**Calculated density of states near the Fermi level and mean nearest-neighbour distance of crystals that contain platinum**

Given below are density of states near the Fermi level and mean nearest-neighbour distance of 6 crystals that contain platinum, as calculated with MS1 using VASP. Mean atomic masses are taken from the formulas, not from the calculations.

```
crystal,mean atomic mass (u),DOS within 0.2 eV of the Fermi level (states/eV per atom),mean nearest-neighbour distance (Å)
PtMo3 (Pm-3n),121,1.0,2.5576
Au2Pt (Immm),196,0.4,2.8163
PtRh2 (Immm),134,1.4,2.6939
Al2PtIr (Heusler),110,0.6,2.6183
SrGa2Pt3 (P6/mmm),135,0.3,2.6746
TaPt6Mo (P-6m2),181,0.5,2.7128
```

Where the mean nearest-neighbour distance is larger, the mean atomic mass is usually higher as well. Against this trend, the mean atomic mass of PtRh2 (134 u) is lower than that of SrGa2Pt3 (135 u), even though the mean nearest-neighbour distance of PtRh2 (2.6939 Å) is larger than that of SrGa2Pt3 (2.6746 Å). The mean nearest-neighbour distance ranges from 2.5576 Å for PtMo3 to 2.8163 Å for Au2Pt.